### Calculated lattice parameter a, elastic constant C33 and elastic constant C44 of crystals of space group P3m1 that contain carbon

Here are 10 crystals of space group P3m1 that contain carbon, each with its lattice parameter a, elastic constant C33 and elastic constant C44 as calculated with PET-MAD-S 1.6 in UPET. Some of these crystals exist only on paper. Whether the others can all be made is not something these calculations show.

| crystal | a (Å) | C33 (GPa) | C44 (GPa) |
|---|---|---|---|
| Si3Sn4C | 4.0670 | 139 | 24 |
| Ti2GeSnC2 | 3.4720 | 212 | 43 |
| HfTiAsC | 3.2747 | 304 | 77 |
| Ge5PbC6 | 3.3047 | 396 | 103 |
| TaWSiC | 2.9548 | 417 | 188 |
| Ti3Ta2NbC6 | 3.1147 | 424 | 201 |
| NbSi2C3 | 3.1550 | 425 | 77 |
| WSi3C4 | 3.0739 | 495 | 103 |
| ZrNbCN | 3.1190 | 566 | 140 |
| NbW3CN3 | 2.9082 | 632 | 110 |

- By lattice parameter a, Si3Sn4C comes out on top with 4.0670 Å and NbW3CN3 at the bottom with 2.9082 Å.
- On the whole, the lattice parameter a drops as the elastic constant C33 rises, though not in every case.
- The tendency does not hold for ZrNbCN and TaWSiC. With 566 GPa, ZrNbCN has a higher elastic constant C33 than TaWSiC (417 GPa), while its lattice parameter a, 3.1190 Å, is larger than that of TaWSiC (2.9548 Å).
- In the table, 3 crystals contain tungsten. Their mean lattice parameter a is 2.9790 Å, compared with 3.3582 Å for the rest.